### Volume per atom and density of crystals of space group R-3m that contain oxygen

Using PET-OMat-S in UPET, we calculated the volume per atom and density of 14 crystals of space group R-3m that contain oxygen, and the results are listed below. Unlike the other columns, the mean atomic mass comes straight from the formula rather than from the calculations.

```
crystal     mean atomic mass (u)  volume per atom (Å³)  density (g/cm³)
AgBiO2                        87                  18.9            7.663
LaCuO2                        59                  18.3            5.325
CaHgO2                        68                  18.0            6.285
LuAgO2                        79                  15.7            8.315
NaTlO2                        65                  14.1            7.637
GaAgO2                        52                  12.5            6.955
CrPtO2                        70                  11.7            9.861
Li3PdOs3O8                    55                  10.6            8.630
MgO2                          19                  10.3            3.014
Li4TaIr3O8                    57                  10.0            9.433
Mg3ZnO4                       25                   9.8            4.292
LiRhO2                        35                   9.7            6.095
Li4TaCo3O8                    32                   9.5            5.590
Li3MnNi3O8                    25                   9.4            4.465
```

A larger volume per atom mostly comes with a higher mean atomic mass in this table, though not in every case. Exceptions exist. Take LaCuO2: its volume per atom, 18.3 Å³, is larger than that of CrPtO2, 11.7 Å³. Yet its mean atomic mass, 59 u, is lower than that of CrPtO2, 70 u. The table spans volume per atom values from 9.4 Å³ for Li3MnNi3O8 up to 18.9 Å³ for AgBiO2.